# Computed band gaps of selected crystals of space group Cm that contain oxygen

We calculated the band gaps of 11 crystals of space group Cm that contain oxygen with LDA, using SIESTA 5.4.2. The table shows the results. The calculations used crystal structures that had been relaxed beforehand with PBEsol. The column for mean atomic mass follows from the formula of each crystal and does not depend on the calculations.

| crystal | band gap (eV) | mean atomic mass (u) |
|---|---|---|
| Mg5CuO6 | 0.000 | 23.42 |
| Zn5CdO6 | 0.573 | 44.61 |
| MgZn6CdO8 | 0.919 | 41.06 |
| NbVO5 | 1.621 | 31.98 |
| AlGa2InO6 | 2.117 | 37.72 |
| Zn2Al3GaO8 | 2.480 | 29.24 |
| Ba3SrSn2O8 | 2.607 | 61.79 |
| BaSr3Sn2O8 | 2.670 | 54.69 |
| ScAl2InO6 | 3.321 | 30.97 |
| Mg2Al3GaO8 | 3.393 | 23.38 |
| Sc2AlGaO6 | 3.865 | 28.26 |

The band gap of Sc2AlGaO6, 3.865 eV, is the largest value in the table, and that of Mg5CuO6, 0.000 eV, is the smallest. No clear connection between the mean atomic mass and the band gap can be seen in this table.